So what we're looking at is band gap, electron affinity and ionisation energy for 10 films with (110) faces, all calculated with rSCAN in GPAW 26.7.0. We took the structures as relaxed with PBEsol and then ran the calculations on them.

```
crystal,crystal structure,film,band gap (eV),electron affinity (eV),ionisation energy (eV)
LiCl(110),rock salt,16.1 Å,5.8,1.2,7.06
LiH(110),rock salt,12.6 Å,3.4,1.1,4.54
Na2Te(110),antifluorite,10.2 Å,2.6,2.4,4.93
GaCuSe2(110),I-42d,4.0 Å,2.1,3.7,5.79
AlP(110),zinc blende,7.7 Å,1.7,4.4,6.11
CdTe(110),zinc blende,11.4 Å,1.7,3.8,5.54
GaP(110),zinc blende,17.3 Å,1.3,4.3,5.64
SiGe(110),zinc blende,"13.7 Å, H-capped",1.1,3.5,4.64
Ge(110),Ia-3,"7.4 Å, H-capped",0.8,3.9,4.67
ZnSnAs2(110),I-42d,8.3 Å,0.6,4.5,5.14
```

A crystal with a larger band gap here usually has a smaller electron affinity, though it isn't a strict rule. If you compare AlP(110) with SiGe(110), it goes against the trend. AlP(110) has the larger band gap (1.7 eV against 1.1 eV), and still its electron affinity (4.4 eV) is larger than that of SiGe(110) (3.5 eV). The band gap spans from 0.6 eV for ZnSnAs2(110) up to 5.8 eV for LiCl(110).